## Table of density, mean nearest-neighbour distance and net spin moment per atom for crystals of three elements

The following table collects the calculated density, mean nearest-neighbour distance and net spin moment per atom of 11 crystals of three elements. The calculations were carried out in VASP 6.6.1 at the r2SCAN level. No calculation enters the mean atomic mass, which is given by the formula of each crystal.

```
crystal       structure  mean atomic mass (u)  density (g/cm³)  mean nearest-neighbour distance (Å)  net moment per atom (μB)
TiCuMo     half-Heusler                 69.12            6.397                                2.595                     0.999
FeNi2Pd          P4/mmm                 69.91            9.588                                2.573                     1.276
Co4Ni5Cu3          Pmm2                 59.99            9.107                                2.462                     0.897
MnCoGe         P6_3/mmc                 62.17            8.108                                2.454                     1.447
HfCrC2           P4/mmm                 63.63            9.647                                2.198                     0.496
LaTiO3             P3m1                 46.95            5.888                                2.170                     0.200
FeNiB              Fmmm                 41.78            7.825                                2.130                     0.841
Na2MnO3            C2/m                 24.82            4.026                                2.033                     0.500
Hf3VO8            P-4m2                 59.53            9.382                                2.013                     0.083
MgTi2O4          spinel                 26.29            4.035                                1.979                     0.274
VCdO3              Pnma                 42.27            6.601                                1.976                     0.200
```

Of all crystals listed, MnCoGe has the largest net spin moment per atom (1.447 μB) and Hf3VO8 the smallest (0.083 μB). Crystals with a larger mean nearest-neighbour distance tend to have a larger net spin moment per atom as well.

The tendency does not hold for TiCuMo and MnCoGe. With a mean nearest-neighbour distance of 2.595 Å, TiCuMo exceeds MnCoGe (2.454 Å), but the net spin moment per atom of TiCuMo, 0.999 μB, is smaller than that of MnCoGe, 1.447 μB. The mean net spin moment per atom is 0.251 μB over the 5 crystals that contain oxygen and 0.993 μB over the remaining ones. Although the mean nearest-neighbour distance of Co4Ni5Cu3 (2.462 Å) is close to that of MnCoGe (2.454 Å), their net spin moment per atom differs markedly: 0.897 μB against 1.447 μB.